**Crystals that contain silver compared by elastic constant C12, elastic constant C44, Young's modulus and elastic constant C11**

The following values of the elastic constant C12, elastic constant C44, Young's modulus and elastic constant C11 refer to 12 crystals that contain silver and were obtained from WC calculations performed with SIESTA 5.4.2.

| crystal | C12 (GPa) | C44 (GPa) | Young's modulus (GPa) | C11 (GPa) |
|---|---|---|---|---|
| Cs2AgBiBr6 (Fm-3m) | 15.5 | 7 | 26.74 | 51 |
| Cs2AgAsBr6 (Fm-3m) | 17.6 | 9 | 33.10 | 55 |
| Cs2InAgBr6 (Fm-3m) | 18.0 | 9 | 30.61 | 51 |
| Li2Ag (P6/mmm) | 25.8 | 13 | 46.82 | 59 |
| AgI (zinc blende) | 35.9 | 7 | 12.98 | 40 |
| GaAgTe2 (I-42d) | 47.7 | 21 | 42.52 | 67 |
| AlAgTe2 (I-42d) | 48.7 | 20 | 42.45 | 69 |
| InAgSe2 (R-3m) | 52.3 | 26 | 67.36 | 113 |
| InAgS2 (R-3m) | 60.0 | 16 | 63.30 | 133 |
| InAgS2 (I-42d) | 61.2 | 20 | 39.88 | 76 |
| LuAg (CsCl type) | 77.5 | 51 | 101.86 | 128 |
| TiAg (CsCl type) | 126.5 | 77 | 94.20 | 144 |

The Young's modulus and the elastic constant C44 tend to increase together: where the Young's modulus is higher, the elastic constant C44 is mostly higher too. The tendency does not hold for Li2Ag and InAgS2 (I-42d). With a Young's modulus of 46.82 GPa, Li2Ag exceeds InAgS2 (I-42d) (39.88 GPa) in this respect, but its elastic constant C44 of 13 GPa is lower than that of InAgS2 (I-42d), which is 20 GPa. For the subset of 3 crystals that contain bromine, the average elastic constant C44 amounts to 8 GPa, whereas the other crystals give an average of 28 GPa.